Mean nearest-neighbour distance, density and formation energy of crystals of space group R3 that contain germanium

The following table collects the mean nearest-neighbour distance, density and formation energy for 9 crystals of space group R3 that contain germanium. Every entry comes from a calculation with PBE in VASP.

```
crystal,mean nearest-neighbour distance (Å),density (g/cm³),formation energy (eV/atom)
Ir8Si7Ge,2.48,13.7,-0.521
Ta3Co3RuGe,2.52,12.6,-0.065
Co3Ni3RuGe,2.40,9.1,0.124
Co8Si3Ge5,2.34,8.0,-0.337
Co3MoSi3Ge,2.34,7.2,-0.341
ZnCuGe2O6,1.92,6.2,-1.251
Mg2WGeO6,1.99,5.8,-2.145
Zn2GeSnS6,2.44,4.3,-0.306
Ca2TiGeO6,1.99,4.0,-2.675
```

The largest mean nearest-neighbour distance in the table belongs to Ta3Co3RuGe (2.52 Å). The smallest belongs to ZnCuGe2O6 (1.92 Å). Now compare mean nearest-neighbour distance with formation energy. On the whole, the crystals with a larger mean nearest-neighbour distance are also the ones whose formation energy is higher. Compare Ir8Si7Ge and Co3Ni3RuGe. Ir8Si7Ge has the larger mean nearest-neighbour distance, 2.48 Å against 2.40 Å. But its formation energy, -0.521 eV/atom, is lower than the 0.124 eV/atom of Co3Ni3RuGe.